The formation energy and mean nearest-neighbour distance of 19 crystals that contain niobium in this table come from PBE+D3(BJ) calculations in VASP 6.6.1.

```
crystal      structure  formation energy (eV/atom)  mean nearest-neighbour distance (Å)
NbWMo2O8            P1                       -2.01                                 2.03
ZrHfNb2O8         Pmm2                       -2.95                                 2.05
NbMo3S8           Pmm2                       -1.04                                 2.41
Nb2WMoS8            Cm                       -1.07                                 2.42
TiNbW2S8          P3m1                       -1.07                                 2.42
Ta2NbWSe2S6         Pm                       -1.01                                 2.46
NbVW2Se4S4       P-6m2                       -0.81                                 2.47
KNbCl6           F-43m                       -1.57                                 2.50
NbSeS           P6_3mc                       -1.01                                 2.51
Nb2TeS3          P-3m1                       -0.96                                 2.52
ZrHf2NbS8        P-3m1                       -1.52                                 2.52
NbWMo2Se8        P-6m2                       -0.68                                 2.55
NbMoSe4           Pmma                       -0.76                                 2.55
NbSnSe2S2         P2/m                       -0.64                                 2.56
Nb2WSnSe8         Imm2                       -0.50                                 2.59
TiNbSnSe6           Cm                       -0.73                                 2.59
NbInP2I2          P2/m                       -0.13                                 2.61
NbTeSe            P3m1                       -0.63                                 2.68
NbSnTe2Se2        P2/m                       -0.39                                 2.69
```

- Of all crystals here, NbSnTe2Se2 has the largest mean nearest-neighbour distance and NbWMo2O8 the smallest.
- A higher formation energy is mostly found in crystals whose mean nearest-neighbour distance is larger.
- An exception: ZrHf2NbS8 has a larger mean nearest-neighbour distance than Ta2NbWSe2S6 (2.52 Å against 2.46 Å), while its formation energy is lower (-1.52 eV/atom against -1.01 eV/atom).